## Crystals that contain gallium compared by shear modulus and minimum optical phonon frequency

For 9 crystals that contain gallium the table gives shear modulus and minimum optical phonon frequency. The numbers were calculated with SevenNet-l3i5, run in SevenNet.

```
crystal       structure  shear modulus (GPa)  min. optical phonon at Γ (cm⁻¹)
LiVGaS4            Imma                 17.5                             -129
AlGa6As4P3          R3m                 33.2                               34
AlGaSb2N4            Pm                 35.2                               36
Y6GaInN8           C2/m                 78.8                               44
Al3Ga3As2P4        Pmm2                 36.9                               60
Al3Ga3Ni2Pt2         Pm                 37.6                               64
YSc2Ga2N5         I-4m2                 51.5                               88
Sc2AlGaN4            Pm                 53.3                              102
GaNi5As          P4/mmm                 48.6                              113
```

As the minimum optical phonon frequency goes up, the shear modulus mostly goes up with it. Compare GaNi5As and Y6GaInN8. The minimum optical phonon frequency of GaNi5As is higher (113 cm⁻¹ against 44 cm⁻¹), but its shear modulus is lower (48.6 GPa against 78.8 GPa). Looking at minimum optical phonon frequency, the range runs from -129 cm⁻¹ for LiVGaS4 up to 113 cm⁻¹ for GaNi5As.

When a phonon frequency in the table is negative, read it as imaginary. The structure with that frequency is not stable in this form.